# Comparing minimum direct gaps across crystals of space group I-4 that contain oxygen

Here we have calculated the minimum direct gaps for 12 crystals of space group I-4 that contain oxygen, using HSE06@PBE as the method and GPAW 26.7.0 as the program, and collected the results in a table. The structures used here were not relaxed with the same method but had been relaxed beforehand with PBEsol. We should keep in mind that the mean atomic mass is fixed by the formula and is therefore not a calculated result.

```
crystal     mean atomic mass (u)  minimum direct gap (eV)
BeSO4                       17.5                    9.237
SiGeO4                      27.5                    6.774
Zr2HfSiO8                   43.1                    6.327
CdSO4                       34.7                    5.959
YNbGe2O8                    37.9                    5.052
SrZrHfPbO6                  66.1                    4.893
CaZrHfPbO6                  61.3                    4.837
K2BaGeO4                    44.0                    4.624
HfSiSn2O8                   47.7                    4.178
WMoPb2O8                    68.5                    4.156
SiPbO4                      49.9                    3.946
NaAuRe2O8                   60.0                    2.657
```

Of all the crystals listed, BeSO4 has the largest minimum direct gap (9.237 eV) and NaAuRe2O8 the smallest (2.657 eV). The mean atomic mass and the minimum direct gap generally move in opposite directions here: where the mean atomic mass is higher, the minimum direct gap is usually smaller. The comparison of SrZrHfPbO6 with HfSiSn2O8 goes against the trend. Although SrZrHfPbO6 has the higher mean atomic mass of the two, 66.1 u rather than 47.7 u, its minimum direct gap is larger: 4.893 eV against 4.178 eV. The tendency also fails for CaZrHfPbO6 compared with SiPbO4. Here CaZrHfPbO6 is the crystal with the higher mean atomic mass (61.3 u versus 49.9 u), and still its minimum direct gap is larger, since it comes to 4.837 eV, whereas SiPbO4 has 3.946 eV.